For 7 crystals of space group Fm-3m, the lattice parameter a, elastic constant C12 and elastic constant C44 were calculated with r2SCAN+D3(BJ) in GPAW 26.7.0, and the table gathers the results. One column stands apart: the mean atomic mass follows from the composition, not from the calculations.

| crystal | a (Å) | C12 (GPa) | mean atomic mass (u) | C44 (GPa) |
|---|---|---|---|---|
| Li3Bi | 6.634 | 25 | 57.4 | 47.74 |
| Li3Pb | 6.589 | 24 | 57.0 | 36.81 |
| Li3In | 6.563 | 23 | 33.9 | 29.88 |
| Li3Ag | 6.359 | 28 | 32.2 | 21.19 |
| Li3Ge | 6.143 | 29 | 23.4 | 49.09 |
| Li3As | 6.051 | 32 | 23.9 | 65.81 |
| Li3P | 5.876 | 36 | 12.9 | 73.96 |

Across the table, elastic constants C44 run from 21.19 GPa for Li3Ag to 73.96 GPa for Li3P. In most rows, elastic constant C44 and elastic constant C12 move together: a higher elastic constant C44 usually comes with a higher elastic constant C12. The rule does not hold for every pair. Li3Pb has a higher elastic constant C44 than Li3Ag (36.81 GPa against 21.19 GPa), yet a lower elastic constant C12 (24 GPa against 28 GPa).